Calculated values of density and Fermi velocity are tabulated for 12 crystals of two elements. The method is TPSS and the program VASP.

| crystal | density (g/cm³) | mean Fermi velocity (×10⁵ m/s) |
|---|---|---|
| InAg (CsCl type) | 8.998 | 11.90 |
| Fe3Si (Fm-3m) | 7.593 | 2.50 |
| NbRu3 (Cu3Au type) | 11.243 | 4.86 |
| MoH (P4_2/mmc) | 8.511 | 4.89 |
| LaH2 (fluorite) | 5.245 | 5.25 |
| YSe (rock salt) | 5.839 | 8.33 |
| MnCo (CsCl type) | 8.367 | 3.20 |
| AgPt (CsCl type) | 15.573 | 3.67 |
| TiH (P4_2/mmc) | 4.140 | 2.60 |
| MnPt3 (Cu3Au type) | 17.883 | 4.17 |
| YIr (CsCl type) | 11.753 | 4.67 |
| GePb (zinc blende) | 7.016 | 8.16 |

Of all the entries, InAg has the highest Fermi velocity, at 11.90 ×10⁵ m/s. The lowest is that of Fe3Si, at 2.50 ×10⁵ m/s. The Fermi velocity does not follow the density in any evident way in these data.